# Band gaps of crystals that contain rubidium

For 10 crystals that contain rubidium, the table gives the band gaps that revPBE calculations in FLEUR MaX-R8.1 yield. Before these calculations, the crystal structures were relaxed with PBEsol. We take the mean atomic mass from the chemical formula. No calculation is needed for it.

```
crystal	structure	mean atomic mass (u)	band gap (eV)
RbBi2	cubic Laves	168	0.0
RbNbSe3	Amm2	83	0.0
Rb2KAuO	P4/mmm	85	0.3
RbYCdN2	P222	63	0.5
CsRbY2Cd2N4	P222	68	0.5
Cs3Rb5O4	Cm	74	0.7
Rb2NaAuO	P4/mmm	81	0.7
RbNbO3	Amm2	45	2.2
RbZnF3	cubic perovskite	42	4.0
RbCl	rock salt	60	5.4
```

The band gap and the mean atomic mass tend to move in opposite directions: a larger band gap usually comes with a lower mean atomic mass. The tendency does not hold for Cs3Rb5O4 and RbYCdN2. Although Cs3Rb5O4 has a larger band gap (0.7 eV against 0.5 eV), its mean atomic mass is higher than that of RbYCdN2 (74 u against 63 u).